We calculated the maximum gap near the Fermi level and maximum atomic spin moment of 7 point defects in crystals that contain phosphorus with PBEsol, using CP2K 2026.2. The results are collected in the table. We did not relax the structures again. They had been relaxed earlier with r2SCAN.

| crystal | crystal structure | defect | max. gap near the Fermi level (eV) | max. spin moment of an atom (μB) |
|---|---|---|---|---|
| Cu2AgPS4 | Pmn2_1 | Pb-doped, cell of 32 atoms | 0.315 | 0.27 |
| CdP2 | Pna2_1 | P vacancy (site 1 of 2), cell of 23 atoms | 0.523 | 0.37 |
| Al5As2P3 | I-4m2 | As vacancy, cell of 49 atoms | 0.687 | 0.19 |
| BP | zinc blende | B-on-P antisite, cell of 54 atoms | 1.023 | 0.00 |
| Mg3P2 | P-3m1 | Mg vacancy (6-fold site), cell of 29 atoms | 1.254 | 0.00 |
| Li3PO4 | Pmn2_1 | 8.33% Mn | 2.181 | 4.17 |
| BPO4 | I-4 | Sn-doped, cell of 30 atoms | 4.640 | 0.17 |

No clear trend linked the maximum gap near the Fermi level to the maximum atomic spin moment in this set of crystals. At the top of the range for maximum gap near the Fermi level was Sn-doped BPO4 with 4.640 eV. At the bottom was Pb-doped Cu2AgPS4 with 0.315 eV.